**Point defects in crystals that contain titanium, calculated density of states near the Fermi level and distance to the site's neighbours**

The table lists density of states near the Fermi level and distance to the site's neighbours for 14 point defects in crystals that contain titanium, calculated with GFN1-xTB in tblite.

```
crystal    crystal structure                      defect  DOS within 0.4 eV of the Fermi level (states/eV per atom)  mean distance to neighbours (Å)
Ti2O               CdI2 type   F-doped, cell of 27 atoms                                                      2.882                             2.21
Ti2CuS4               spinel  Pt-doped, cell of 28 atoms                                                      0.926                             2.52
TiMoS4                 P-6m2  As-doped, cell of 24 atoms                                                      0.752                             2.63
TiMoSe2S2              P-6m2  Sc-doped, cell of 24 atoms                                                      0.538                             2.46
TiSe2                      –             8.33% Sc, sheet                                                      1.091                             2.52
ZrTiSe4                    –               25% Al, sheet                                                      0.854                             2.52
TiMoSe4                P-6m2  As-doped, cell of 24 atoms                                                      0.806                             2.64
TiS2                       –             8.33% Al, sheet                                                      0.473                             2.35
Ti3SeS2                P-6m2                     16.7% V                                                      2.709                             2.42
Ti2SeS                  Imm2                      25% Te                                                      3.281                             2.90
TiNbS4                  Cmmm   P-doped, cell of 24 atoms                                                      0.874                             2.42
TiS                  WC type   P-doped, cell of 54 atoms                                                      2.599                             2.53
TiO                    P-62m                    11.1% Pb                                                      1.355                             2.52
Ti4O5                   I4/m   N-doped, cell of 36 atoms                                                      1.781                             2.02
```

- Density of states near the Fermi level is highest for Ti2SeS with 25% Te (3.281 states/eV per atom) and lowest for TiS2 with 8.33% Al (0.473 states/eV per atom).
- Between distance to the site's neighbours and density of states near the Fermi level the table shows no evident link.
- For the 3 crystals that contain molybdenum, mean density of states near the Fermi level is 0.699 states/eV per atom. For all others it is 1.711 states/eV per atom.
- ZrTiSe4 with 25% Al and P-doped TiS have nearly equal distance to the site's neighbours (2.52 Å, 2.53 Å) but clearly different density of states near the Fermi level (0.854 states/eV per atom, 2.599 states/eV per atom).